**Density of states near the Fermi level and work function across films that contain nickel**

The table below covers 8 films that contain nickel and gives the density of states near the Fermi level and work function of each. revPBE calculations in VASP 6.6.1 supply every value. A prior relaxation with PBEsol provides the crystal structures for these calculations.

```
crystal	crystal structure	film	DOS within 0.2 eV of the Fermi level (states/eV per atom)	work function (eV)
NiB(001)	–	9 Å, B at the surface	0.29	5.09
Ni3B2P(001)	–	9 Å, P at the surface	0.31	4.63
NiSi(001)	Pnma	13.8 Å	0.40	4.32
AlNi3B2(001)	–	9 Å, Al at the surface	0.43	3.97
NiGe(001)	Pnma	8.6 Å	0.48	4.35
Ni3B2C(001)	–	9 Å, C at the surface	0.51	5.07
YNi(010)	Pnma	6.1 Å	0.67	3.37
Fe2Ni(0001)	CdI2 type	12.1 Å	1.15	3.87
```

The data show a tendency for the work function to fall as the density of states near the Fermi level rises, so crystals with a higher density of states near the Fermi level mostly show a smaller work function. Ni3B2C(001) and NiSi(001) run against this tendency: Ni3B2C(001) has the higher density of states near the Fermi level (0.51 states/eV per atom against 0.40 states/eV per atom), yet its work function is larger (5.07 eV against 4.32 eV). The mean work function is 4.69 eV among the 4 crystals that contain boron and 3.98 eV among the others.